For 14 crystals of two elements, I calculated the band gaps with PBEsol+D3 in GPAW, and the results are in the table below. All structures had been relaxed beforehand with PBE. The average atomic mass column needs no calculation beyond the formula itself.

| crystal | structure | mean atomic mass (u) | band gap (eV) |
|---|---|---|---|
| SiO2 | P6_222 | 20.0 | 5.49 |
| SiO2 | rutile | 20.0 | 5.03 |
| LiI | wurtzite | 66.9 | 4.23 |
| K2S | antifluorite | 36.8 | 2.22 |
| BaS2 | Cmmm | 67.2 | 1.08 |
| NaS | P-62m | 27.5 | 0.75 |
| GeO2 | Pa-3 | 34.9 | 0.71 |
| CuI | wurtzite | 95.2 | 0.70 |
| Ga2Te3 | Cc | 104.4 | 0.67 |
| Cu3Sn | P6_3/mmc | 77.3 | 0.00 |
| Al2Cu | C2/m | 39.2 | 0.00 |
| BiSb | P2/m | 165.4 | 0.00 |
| Si3Sb4 | P6_3/m | 81.6 | 0.00 |
| InCd | Cmmm | 113.6 | 0.00 |

With 0.71 eV for GeO2 and 0.70 eV for CuI, the band gap is close, but the mean atomic mass comes out at 34.9 u and 95.2 u respectively. Broadly speaking, a crystal with a larger band gap has a lower mean atomic mass, but the pattern is not strict. Compare CuI with Al2Cu. The band gap of CuI is larger (0.70 eV against 0.00 eV), and still its mean atomic mass of 95.2 u is higher than that of Al2Cu, which is 39.2 u.